# Density, volume per atom and band gap of crystals of space group Cmcm that contain tungsten

6 crystals of space group Cmcm that contain tungsten listed. Their density, volume per atom and band gap were calculated with r2SCAN, run in VASP 6.6.1.

```
crystal  density (g/cm³)  volume per atom (Å³)  band gap (eV)
BaWO4              7.494                 14.22          2.469
K2WOF4             4.292                 17.12          1.071
WS3                3.086                 37.67          0.536
Ti2W               9.363                 16.53          0.000
WSiGe             11.062                 14.24          0.000
WB                15.577                 10.37          0.000
```

As density goes up, band gap mostly goes down. A few rows do not fit. One case that does not fit: BaWO4 against WS3. The density of BaWO4 is higher (7.494 g/cm³ against 3.086 g/cm³). Its band gap is larger (2.469 eV against 0.536 eV).